The table below lists the minimum direct gap and effective hole mass of 6 crystals of space group P3m1 that contain carbon, as calculated with LDA in GPAW. The calculations were performed on structures previously relaxed with r2SCAN. Unlike the other columns, the mean atomic mass is obtained from the formula alone and was not calculated.

| crystal | mean atomic mass (u) | minimum direct gap (eV) | hole mass (mₑ) |
|---|---|---|---|
| Si4GeC5 | 24.50 | 2.96 | 0.57 |
| TiSiC2 | 24.99 | 1.01 | 0.37 |
| ZrSi5C6 | 25.31 | 0.96 | 0.89 |
| Si4SnC5 | 29.11 | 2.31 | 0.61 |
| HfSi5C6 | 32.58 | 1.23 | 0.79 |
| HfTi2SiC4 | 43.79 | 0.96 | 1.40 |

The largest effective hole mass in the table is found for HfTi2SiC4, at 1.40 mₑ, and the smallest effective hole mass for TiSiC2, at 0.37 mₑ. On the whole, a higher mean atomic mass is accompanied by a larger effective hole mass, though some exceptions occur. If TiSiC2 is compared with Si4GeC5, the tendency is seen to be reversed. The mean atomic mass of TiSiC2 (24.99 u) is higher than that of Si4GeC5 (24.50 u), whereas its effective hole mass (0.37 mₑ) is smaller than that of Si4GeC5 (0.57 mₑ).